Calculations with rSCAN in GPAW provided the minimum direct gaps of 19 crystals that contain zinc, which are presented in the following table. The calculations were performed on structures that had been relaxed with PBEsol beforehand. The mean atomic mass given in the table is not a calculated quantity. It follows directly from the chemical formula.

| crystal | structure | minimum direct gap (eV) | mean atomic mass (u) |
|---|---|---|---|
| MgZnAl4O8 | F-43m | 5.15 | 23 |
| ZnSe | wurtzite | 1.99 | 72 |
| ZnHg2SeS2 | I-4m2 | 0.34 | 102 |
| InGaZnO4 | R3m | 1.73 | 45 |
| MgZnCd2Te4 | P3m1 | 1.52 | 103 |
| LuZnAgP2 | P3m1 | 1.15 | 82 |
| ZnTe | wurtzite | 1.92 | 96 |
| Zn2CdS3 | P3m1 | 2.00 | 57 |
| Zn2SeS | P3m1 | 2.11 | 60 |
| ZnCd2SeS2 | Imm2 | 1.60 | 72 |
| ZnS | wurtzite | 2.84 | 49 |
| ZnAl4CdO8 | F-43m | 3.86 | 30 |
| Zn3Se2S | Cmc2_1 | 2.25 | 64 |
| MgZnCd2Se4 | P3m1 | 1.54 | 79 |
| MgZnO2 | R-3m | 3.70 | 30 |
| ZnBe3O4 | Pm | 4.37 | 20 |
| Zn2CdO3 | P3m1 | 0.46 | 49 |
| Mg3ZnO4 | Pm-3m | 4.26 | 25 |
| ZnGeAs2 | I-42d | 0.60 | 72 |

Of all entries, MgZnAl4O8 has the largest minimum direct gap and ZnHg2SeS2 the smallest minimum direct gap, at 5.15 eV and 0.34 eV respectively. Crystals with a higher mean atomic mass tend to have a smaller minimum direct gap, although the trend is not without exceptions. An exception is ZnTe. Its mean atomic mass (96 u) is higher than that of Zn2CdO3 (49 u), yet its minimum direct gap, 1.92 eV, is larger than the 0.46 eV of Zn2CdO3.